# Fermi velocity and density of states near the Fermi level of crystals that contain vanadium

For this exercise we computed the Fermi velocity and density of states near the Fermi level of 14 crystals that contain vanadium with LDA, using VASP 6.6.1, and collected the results in the following table. The crystal structures used here had been relaxed beforehand with PBE. The mean atomic mass in the table is not a result of the calculations, since it follows directly from the chemical formula.

| crystal | structure | mean Fermi velocity (×10⁵ m/s) | mean atomic mass (u) | DOS within 0.2 eV of the Fermi level (states/eV per atom) |
|---|---|---|---|---|
| VCo2Pb | Heusler | 1.3 | 94.0 | 1.43 |
| VCo2Ge | Heusler | 1.6 | 60.4 | 1.33 |
| VCo2Si | Heusler | 1.7 | 49.2 | 1.27 |
| V3Ga | Cmmm | 2.8 | 55.6 | 1.20 |
| VMnSb2 | P-3m1 | 1.9 | 87.4 | 1.03 |
| VNiF | R3m | 2.4 | 42.9 | 1.01 |
| V2MnFe | P4/mmm | 2.3 | 53.2 | 1.01 |
| TaVSiC | R3m | 3.4 | 68.0 | 0.91 |
| VMoN2 | P4/mmm | 3.7 | 43.7 | 0.87 |
| VWN2 | P4/mmm | 4.1 | 65.7 | 0.82 |
| VCrN2 | P4/mmm | 3.2 | 32.7 | 0.79 |
| VCrH | Cm | 2.7 | 34.6 | 0.63 |
| V2BC | P4/mmm | 3.6 | 31.2 | 0.47 |
| VSiGe | I4mm | 4.7 | 50.6 | 0.44 |

As a rule, though not without exceptions, the crystals whose Fermi velocity is higher are those whose density of states near the Fermi level is lower. Not every pair follows the trend. Compare TaVSiC and VCrH: the Fermi velocity is 3.4 ×10⁵ m/s for TaVSiC and 2.7 ×10⁵ m/s for VCrH, while the density of states near the Fermi level is 0.91 states/eV per atom and 0.63 states/eV per atom, so here the density of states near the Fermi level is higher for the crystal whose Fermi velocity is higher. Compare also V3Ga with V2MnFe. Although V3Ga has the higher Fermi velocity, 2.8 ×10⁵ m/s as opposed to 2.3 ×10⁵ m/s, the density of states near the Fermi level of V3Ga is higher: 1.20 states/eV per atom against 1.01 states/eV per atom for V2MnFe.